VASP calculations with HSE06 gave the maximum gap near the Fermi level and maximum atomic spin moment of the 8 point defects in crystals that contain tellurium in the table. Before the property calculations, each structure was relaxed with r2SCAN+rVV10.

```
crystal     crystal structure                                             defect  max. gap near the Fermi level (eV)  max. spin moment of an atom (μB)
WMo3Te5S3                  Cm                          F-doped, cell of 24 atoms                               0.639                             0.939
WTe2                 P6_3/mmc                                           5.56% Ti                               0.746                             0.253
W2Mo2TeSe7                 Cm  Mo-on-Se antisite (site 1 of 7), cell of 24 atoms                               0.945                             2.056
WMo2Te4Se2              P-6m2                   H interstitial, cell of 37 atoms                               0.705                             0.533
Sb2Te3                   R-3m                         Mn-doped, cell of 35 atoms                               0.475                             4.439
GeBi2Te4                 R-3m                         Mo-doped, cell of 28 atoms                               0.870                             2.506
ScGeBi3Te7               P3m1         Bi vacancy (site 2 of 3), cell of 35 atoms                               0.895                             0.168
Mo2Te3Se                 P3m1         Te vacancy (site 3 of 3), cell of 23 atoms                               0.320                             0.039
```

No pattern connecting maximum gap near the Fermi level and maximum atomic spin moment emerges from this table. The largest maximum atomic spin moment belongs to Mn-doped Sb2Te3, at 4.439 μB, and the smallest maximum atomic spin moment to the Te vacancy in Mo2Te3Se, at 0.039 μB.